Table of band gaps for crystals of space group Cm that contain nitrogen

The following table gives calculated values for 10 crystals of space group Cm that contain nitrogen: the band gaps, obtained with r2SCAN in VASP 6.6.1. Before these calculations, the structures had been relaxed with PBE. The mean atomic mass is not a result of the calculations. It follows directly from the chemical formula. Calculations of this kind do not show whether all of these crystals can be made, and some of them exist only on paper.

| crystal | mean atomic mass (u) | band gap (eV) |
|---|---|---|
| Al5Ga3N8 | 28.51 | 3.651 |
| NaSiGeN3 | 27.62 | 3.368 |
| AlGa4N5 | 37.59 | 2.390 |
| HfSiGeN4 | 47.89 | 1.965 |
| Sc2AlIn3N6 | 45.45 | 1.617 |
| TiTa5C2N4 | 86.06 | 0.000 |
| ZrNb2WN4 | 64.61 | 0.000 |
| ZrHf2Ti2N5 | 61.40 | 0.000 |
| Al2In4P3N3 | 54.02 | 0.000 |
| ZrTi2Nb2N5 | 44.28 | 0.000 |

There is a general trend in the table. When the mean atomic mass is higher, the band gap is in most cases smaller. Compare HfSiGeN4 with ZrTi2Nb2N5: the mean atomic mass is higher for HfSiGeN4 (47.89 u) than for ZrTi2Nb2N5 (44.28 u), while the band gap of HfSiGeN4 (1.965 eV) is larger than that of ZrTi2Nb2N5 (0.000 eV). This is an exception to the tendency. Averaged over the 3 crystals that contain zirconium, the band gap comes to 0.000 eV, compared with 1.856 eV for the rest.